**Results for films with (11-20) faces: band gap, ionisation energy and electron affinity**

In the table I have put together the band gap, ionisation energy and electron affinity of 8 films with (11-20) faces. I calculated every value myself in SIESTA at the PW91 level. Before these calculations, I had relaxed the crystal structures with PBEsol.

| crystal | crystal structure | film | band gap (eV) | ionisation energy (eV) | electron affinity (eV) |
|---|---|---|---|---|---|
| KNaI2(11-20) | R-3m | 9.4 Å | 3.689 | 5.2 | 1.6 |
| Sc2O3(11-20) | R3m | 6.8 Å | 3.223 | 5.1 | 1.9 |
| AlBN2(11-20) | R3m | 7.1 Å | 1.979 | 4.8 | 2.8 |
| Mg3HgTe3S(11-20) | P3m1 | 4.5 Å | 2.758 | 5.6 | 2.9 |
| Pb5TeSeS3(11-20) | R3m | 4.3 Å | 1.627 | 4.7 | 3.1 |
| Cd5SeS4(11-20) | R3m | 6.2 Å | 1.936 | 5.7 | 3.8 |
| GaIn2SbAs2(11-20) | P3m1 | 8.6 Å | 0.900 | 4.7 | 3.8 |
| AlGa2AsP2(11-20) | P3m1 | 7.8 Å | 1.180 | 5.2 | 4.1 |

The band gap ranges from 0.900 eV for GaIn2SbAs2(11-20) to 3.689 eV for KNaI2(11-20). Crystals with a larger band gap mostly have a smaller electron affinity, though this is a tendency and not a strict rule. I noticed at least one case that does not fit. With 2.758 eV, the band gap of Mg3HgTe3S(11-20) is larger than the 1.979 eV of AlBN2(11-20), but the electron affinity of Mg3HgTe3S(11-20) is larger, at 2.9 eV against 2.8 eV.